# Density and volume per atom across crystals that contain copper

For 11 crystals that contain copper, the density and volume per atom were calculated with CHGNet 0.3.0 using the chgnet package, and the results are collected below. The column for the mean atomic mass is taken from the formula rather than from the calculations.

```
crystal	structure	density (g/cm³)	volume per atom (Å³)	mean atomic mass (u)
Al3CoCuRu	Amm2	6.58	12.806	50.75
Cu2Pd	I4/mmm	9.90	13.059	77.84
InCu7O4	P2/m	6.29	13.712	51.97
Ba2CeCu3O7	Pmmm	6.55	13.981	55.19
Al3CoCu	P3m1	4.78	14.132	40.69
MnCuAs	Pnma	7.37	14.534	64.47
SrCuO2	Cmcm	5.19	14.647	45.79
TiAl4Cu	Amm2	4.03	15.072	36.56
BaCu2O2	I4_1/amd	5.84	16.850	59.28
AlCuSe2	I-42d	4.64	22.251	62.12
InCuSe2	I-42d	5.51	25.331	84.08
```

Looking at the volume per atom, Al3CoCuRu is at the low end of the table with 12.806 Å³ and InCuSe2 at the high end with 25.331 Å³. The density mostly falls as the volume per atom rises. MnCuAs and InCu7O4 go against this: MnCuAs has a volume per atom of 14.534 Å³ and InCu7O4 one of 13.712 Å³, but the density is 7.37 g/cm³ for MnCuAs and 6.29 g/cm³ for InCu7O4, so that of MnCuAs is higher. Although each atom in MnCuAs takes up more room than in InCu7O4, MnCuAs still has the higher density. Its mean atomic mass is 64.47 u, compared with 51.97 u for InCu7O4, and because density is mass per atom divided by volume per atom, that difference in mass decides the matter. Although the volume per atom is almost the same for Al3CoCuRu and Cu2Pd, at 12.806 Å³ and 13.059 Å³, the density differs clearly: 6.58 g/cm³ against 9.90 g/cm³.